Computed effective hole mass and minimum direct gap for a set of crystals that contain aluminium

The following table collects effective hole mass and minimum direct gap for 14 crystals that contain aluminium. These are calculated values, obtained with r2SCAN using GPAW. Unlike the other columns, the mean atomic mass does not come from the calculations but from the formula of each crystal.

```
crystal     structure  hole mass (mₑ)  mean atomic mass (u)  minimum direct gap (eV)
Al2In3As5          Cm            0.15                  77.3                     0.93
GaAlP2          P-4m2            0.30                  39.7                     2.03
Al2AsP          P-4m2            0.31                  40.0                     1.83
YSc4Al2N7          Cm            0.55                  30.1                     1.57
AlCuSeS            Cc            0.60                  50.4                     1.89
Sc5AlInN7          Cm            0.63                  33.2                     1.52
LaZrAlPbO6      F-43m            0.88                  56.0                     3.70
LaAlSnPbO6      F-43m            1.15                  58.8                     3.96
BaAl2SnO6       I-42m            1.18                  40.6                     1.40
LuYAl2O6       P2_1/c            1.25                  41.4                     3.60
YScAl4N6           Cm            1.44                  27.2                     2.14
Al2TeS2        I4_1md            1.75                  49.1                     3.28
NbAlSi2O8       I-4m2            1.85                  25.3                     4.02
Al4GeO8          C2/m            4.43                  23.7                     4.83
```

There is a tendency in the table for the effective hole mass to be larger where the minimum direct gap is larger. An exception is GaAlP2. Its minimum direct gap (2.03 eV) is larger than that of BaAl2SnO6 (1.40 eV), while its effective hole mass (0.30 mₑ) is smaller than that of BaAl2SnO6 (1.18 mₑ).

Among the crystals in the table, Al4GeO8 has the largest effective hole mass (4.43 mₑ), and Al2In3As5 has the smallest effective hole mass (0.15 mₑ). The mean effective hole mass is 1.79 mₑ for the 6 crystals that contain oxygen, and 0.72 mₑ for those that do not.